This table collects PBE results for the minimum direct gap, formation energy and mean nearest-neighbour distance of 16 crystals that contain sodium. I performed the calculations with Quantum ESPRESSO.

```
crystal            structure  minimum direct gap (eV)  formation energy (eV/atom)  mean nearest-neighbour distance (Å)
NaYO2                   R-3m                    4.289                       −2.78                               2.3603
RbNaGeF6                P3m1                    5.710                       −2.72                               2.0005
NaLaW2O8                 I-4                    4.147                       −2.53                               1.9269
NaNbO3                P4/mbm                    1.930                       −2.50                               2.1046
NaNbO3      cubic perovskite                    2.416                       −2.49                               2.1536
Na2LiAg2F5              Imm2                    1.399                       −2.03                               2.2827
NaLi3C2O6               C2/m                    4.019                       −1.76                               1.5538
NaLi7O4                P-43m                    4.442                       −1.70                               2.0390
Na5Br4Cl              I4/mmm                    4.157                       −1.69                               2.9367
NaLiO           half-Heusler                    2.939                       −1.38                               2.2593
NaLaAsI               P4/mmm                    0.243                       −1.27                               3.0859
Na2O                P6_3/mmc                    1.574                       −1.04                               2.4124
Na2YAuI6               Fm-3m                    1.672                       −0.98                               3.2429
NaLiSe2             P6_3/mmc                    0.196                       −0.84                               2.6698
NaBiS2                  R-3m                    1.621                       −0.76                               2.8819
Na2AsH2Cl                 Pm                    0.387                       −0.59                               2.1559
```

Across the table, the minimum direct gap and the formation energy broadly move in opposite directions. An exception: Na5Br4Cl has a larger minimum direct gap than NaNbO3 (P4/mbm) (4.157 eV against 1.930 eV), yet its formation energy of −1.69 eV/atom is higher than the −2.50 eV/atom of NaNbO3 (P4/mbm). I find the largest minimum direct gap for RbNaGeF6 and the smallest for NaLiSe2, at 5.710 eV and 0.196 eV respectively.